None of the numbers in this table were measured. They are the shear modulus, formation energy, bulk modulus and transverse speed of sound of 14 crystals of space group Amm2, computed with MACE-MPA-0 in MACE.

```
crystal       shear modulus (GPa)  formation energy (eV/atom)  bulk modulus (GPa)  transverse speed of sound (km/s)
Ta3W2N5                    148.56                      -0.736                 413                              3.08
NbWSi2Ge2                  132.32                      -0.257                 185                              3.86
Nb2Co5Ir                   103.88                      -0.223                 255                              3.08
Ta3B2C                     100.15                      -0.336                 215                              2.73
Co7Rh                       94.63                       0.020                 207                              3.18
TlSn2SbO6                   49.56                      -1.451                 105                              2.56
Al4SbP3                     37.92                      -0.457                  84                              3.58
Ga2In2Sb3As                 21.21                      -0.153                  45                              1.99
Al2In2Sb3As                 21.12                      -0.169                  47                              2.09
HfCd2Cu4SnS8                19.75                      -0.589                  62                              2.00
Mg2Zn2TeS3                  18.64                      -0.943                  51                              2.32
MgZnCd2S4                   16.14                      -0.846                  50                              2.10
Mg4TeS3                     14.29                      -1.235                  48                              2.36
Mn3Au3Sn2                   13.94                       0.044                  73                              1.11
```

The shear modulus and the bulk modulus are broadly linked, in that crystals with a higher shear modulus mostly show a higher bulk modulus. One exception is Ga2In2Sb3As. Its shear modulus of 21.21 GPa is higher than the 13.94 GPa of Mn3Au3Sn2, but its bulk modulus, at 45 GPa, is lower than that of Mn3Au3Sn2, at 73 GPa.